The table lists the density of states near the Fermi level, change in volume per atom and distance to the site's neighbours of 7 point defects in crystals that contain lanthanum, as calculated with rev-vdW-DF2 in CP2K.

| crystal | crystal structure | defect | DOS within 0.4 eV of the Fermi level (states/eV per atom) | change in volume (%) | mean distance to neighbours (Å) |
|---|---|---|---|---|---|
| La4Pb3 | I-43d | Ga-doped, cell of 28 atoms | 0.786 | −1.17 | 3.363 |
| LaPd2Ge2 | I4/mmm | Zr-doped, cell of 25 atoms | 0.528 | −2.49 | 3.305 |
| LaAl2Ge2 | P-3m1 | Lu-doped, cell of 30 atoms | 0.330 | −1.81 | 3.023 |
| LaBC | I4mm | Lu-doped, cell of 24 atoms | 0.282 | −2.55 | 2.735 |
| LaInPtSi2 | Pmm2 | 25% Ge | 0.352 | 1.99 | 2.679 |
| LaRhSi3 | I4mm | 16.7% Ga | 0.324 | 1.67 | 2.662 |
| LaIrGe3 | I4mm | As-doped, cell of 25 atoms | 0.313 | 0.20 | 2.433 |

- Among the crystals listed, the density of states near the Fermi level is highest for Ga-doped La4Pb3 at 0.786 states/eV per atom and lowest for Lu-doped LaBC at 0.282 states/eV per atom.
- Crystals with a higher density of states near the Fermi level tend to have a larger distance to the site's neighbours as well.
- An exception is LaRhSi3 with 16.7% Ga: its density of states near the Fermi level is higher than that of Lu-doped LaBC (0.324 states/eV per atom against 0.282 states/eV per atom), yet its distance to the site's neighbours is smaller (2.662 Å against 2.735 Å).